PET-OMat-S calculations in UPET supply the transverse speed of sound and elastic constant C13 for the 9 crystals of space group I-4 of this table.

\begin{tabular}{lrr}
\hline
crystal & transverse speed of sound (km/s) & C13 (GPa) \\
\hline
ZnBeGe2N4 & 4.59 & 126.14 \\
Al4SbAsP2 & 3.46 & 51.71 \\
Na2BeSnS4 & 2.38 & 29.66 \\
Si9Ge & 4.76 & 54.65 \\
ZnCu2SiSe4 & 2.39 & 51.04 \\
Si9Pb & 3.82 & 52.43 \\
MgCdSn2P4 & 2.70 & 43.35 \\
Be4HgTe5 & 2.26 & 37.78 \\
Si9Sn & 4.34 & 53.19 \\
\hline
\end{tabular}

ZnBeGe2N4 has the highest elastic constant C13 in the table (126.14 GPa). The lowest belongs to Na2BeSnS4 (29.66 GPa). Crystals with a higher transverse speed of sound tend to have a higher elastic constant C13, though not in every case. Na2BeSnS4 has a higher transverse speed of sound than Be4HgTe5 (2.38 km/s against 2.26 km/s). Its elastic constant C13, at 29.66 GPa, is nevertheless lower than the 37.78 GPa of Be4HgTe5. The elastic constant C13 decreases steadily along Si9Ge 54.65 GPa, Si9Sn 53.19 GPa, Si9Pb 52.43 GPa, where only one element changes down its group.